# Computed minimum direct gaps for crystals that contain gallium

The table below lists the minimum direct gaps of 10 crystals that contain gallium, calculated with PBEsol in FLEUR. The mean atomic mass is not a calculated result. It follows directly from the formula.

```
crystal              minimum direct gap (eV)  mean atomic mass (u)
Ga2Te5 (I4/m)                          0.744                   111
Ga3SbP2 (Imm2)                         0.660                    65
Ga2CuAuO4 (P-6m2)                      1.355                    58
AlGa3AsP3 (P3m1)                       1.023                    50
GaP (R-3m)                             1.152                    50
GaO (Immm)                             1.812                    43
Ga2O3 (Cmcm)                           1.496                    37
Zn2GaPN4 (I-4)                         2.935                    36
Sc4Al2GaInN8 (Cmmm)                    0.798                    33
GaAl3N4 (P-43m)                        3.316                    26
```

Where the mean atomic mass is higher, the minimum direct gap is usually smaller. Sc4Al2GaInN8 and Ga2CuAuO4 break the rule: Ga2CuAuO4 has a higher mean atomic mass (58 u against 33 u) and still a larger minimum direct gap (1.355 eV against 0.798 eV).